### Work function and density of states near the Fermi level of films that contain aluminium

This brief covers 8 films that contain aluminium. For each, it gives work function and density of states near the Fermi level. The values come from AM05 calculations run in SIESTA. Structure relaxation used a different method: PBEsol.

```
crystal	crystal structure	film	work function (eV)	DOS within 0.2 eV of the Fermi level (states/eV per atom)
Al2Cu(110)	Pmmm	6.5 Å	4.14	0.4
HfAlPd(110)	half-Heusler	4.3 Å	3.61	1.2
AlWN2(11-20)	P3m1	8.9 Å	3.51	0.3
VAlFeCo(110)	F-43m	4.0 Å	4.42	0.9
Al4Ni3(001)	C2/m	4.5 Å	4.15	0.6
AlNi(110)	CsCl type	16.2 Å	4.58	0.5
Zr2AlN(10-10)	P6_3/mmc	5.6 Å	3.53	0.7
MgAl4(001)	C2/m	6.2 Å	4.04	0.5
```

The density of states near the Fermi level spans from 0.3 states/eV per atom for AlWN2(11-20) to 1.2 states/eV per atom for HfAlPd(110). No clear trend links the density of states near the Fermi level to the work function here.